Calculated minimum direct gaps for crystals that contain bismuth

The following table covers 8 crystals that contain bismuth. It shows their calculated minimum direct gaps, obtained with r2SCAN+rVV10 in VASP. The atomic positions and cell shapes had already been relaxed with PBE+D3(BJ). The present calculations start from those structures. The mean atomic mass is not a calculated result. It follows directly from the formula of each crystal.

| crystal | structure | mean atomic mass (u) | minimum direct gap (eV) |
|---|---|---|---|
| Bi2Sb2TeSe4S | Pm | 114 | 0.471 |
| Hg3Bi2S2Cl8 | C2/m | 91 | 3.376 |
| Bi4Te4SeS | C2/m | 146 | 0.281 |
| Bi2SbAsTe5Se | Pm | 133 | 0.147 |
| Bi3Sb3Te5Se4 | Cm | 130 | 0.175 |
| Cd3Bi2S2Cl8 | C2/m | 74 | 3.051 |
| Bi2Se3 | Pnma | 131 | 1.154 |
| Zn3Bi2S2Cl8 | C2/m | 64 | 3.100 |

The minimum direct gap is largest for Hg3Bi2S2Cl8 (3.376 eV) and smallest for Bi2SbAsTe5Se (0.147 eV). Compare the columns for minimum direct gap and mean atomic mass. Where the minimum direct gap is larger, the mean atomic mass is mostly lower.

Not every pair fits. Compare Hg3Bi2S2Cl8 (minimum direct gap 3.376 eV, mean atomic mass 91 u) with Cd3Bi2S2Cl8 (minimum direct gap 3.051 eV, mean atomic mass 74 u). The minimum direct gap is larger for Hg3Bi2S2Cl8, and yet the mean atomic mass is higher. The series Zn3Bi2S2Cl8 3.100 eV, Cd3Bi2S2Cl8 3.051 eV, Hg3Bi2S2Cl8 3.376 eV follows one element down its group. The minimum direct gap does not rise or fall throughout. Averaged over the 5 crystals that contain selenium, the minimum direct gap is 0.446 eV. Averaged over all other crystals, it is 3.176 eV.